# Crystals of space group R-3m that contain nitrogen compared by lattice parameter a, band gap and formation energy

We calculated the lattice parameter a, band gap and formation energy of 6 crystals of space group R-3m that contain nitrogen with OFR2 in VASP, and the table summarizes the results. Keep in mind that the mean atomic mass is taken from the formula and is not an outcome of the calculations.

<table>
<tr><th>crystal</th><th>a (Å)</th><th>band gap (eV)</th><th>formation energy (eV/atom)</th><th>mean atomic mass (u)</th></tr>
<tr><td>SrCN2</td><td>3.9473</td><td>3.12</td><td>−0.9363</td><td>32</td></tr>
<tr><td>ZnCN2</td><td>3.2283</td><td>2.03</td><td>−0.0859</td><td>26</td></tr>
<tr><td>InCd2N</td><td>3.4333</td><td>0.00</td><td>0.2947</td><td>88</td></tr>
<tr><td>MgCN2</td><td>3.2458</td><td>3.71</td><td>−0.7123</td><td>16</td></tr>
<tr><td>CdCN2</td><td>3.5422</td><td>2.28</td><td>−0.0116</td><td>38</td></tr>
<tr><td>Mg2InN</td><td>3.2073</td><td>0.00</td><td>−0.5482</td><td>44</td></tr>
</table>

Crystals with a larger band gap mostly have a lower mean atomic mass, though this is a tendency and not a strict rule. SrCN2 and ZnCN2 go against this trend. SrCN2 has the larger band gap of the two (3.12 eV against 2.03 eV), yet its mean atomic mass (32 u) is higher than that of ZnCN2 (26 u).